## Effective electron mass and minimum direct gap of crystals of three elements

Here we look at 8 crystals of three elements. For each one, the table gives the effective electron mass and minimum direct gap, calculated with revPBE+D3(BJ) using VASP. The crystal structures used here were relaxed beforehand with a different method, PBE+D3(BJ).

| crystal | electron mass (mₑ) | minimum direct gap (eV) |
|---|---|---|
| Ga2TeSe (R3m) | 0.09 | 0.34 |
| CdSbSe3 (C2/m) | 0.12 | 0.72 |
| ZnSnSe2 (R3m) | 0.35 | 0.73 |
| GaIn3S4 (P3m1) | 0.17 | 0.95 |
| Ga2SeS (P-6m2) | 0.17 | 1.14 |
| ZnGa2S4 (R-3m) | 0.20 | 1.26 |
| SiGeN2 (P3m1) | 0.51 | 1.46 |
| BiSbBr6 (C2) | 0.65 | 2.35 |

Comparing any two crystals in the table, the one with the larger minimum direct gap will usually have the larger effective electron mass too. This is a general pattern rather than a rule without exceptions. Ga2SeS does not follow this pattern. Its minimum direct gap of 1.14 eV is larger than the 0.73 eV of ZnSnSe2, yet its effective electron mass, 0.17 mₑ, is smaller than that of ZnSnSe2 (0.35 mₑ). We can split the table into two groups. The 4 crystals that contain gallium have an average effective electron mass of 0.16 mₑ, and the other crystals average 0.41 mₑ. It is instructive to compare CdSbSe3 with ZnSnSe2. Their minimum direct gap is almost the same (0.72 eV and 0.73 eV), yet the effective electron mass is 0.12 mₑ for CdSbSe3 and 0.35 mₑ for ZnSnSe2. Of all the crystals in the table, BiSbBr6 has the largest effective electron mass, at 0.65 mₑ, and Ga2TeSe has the smallest effective electron mass, at 0.09 mₑ.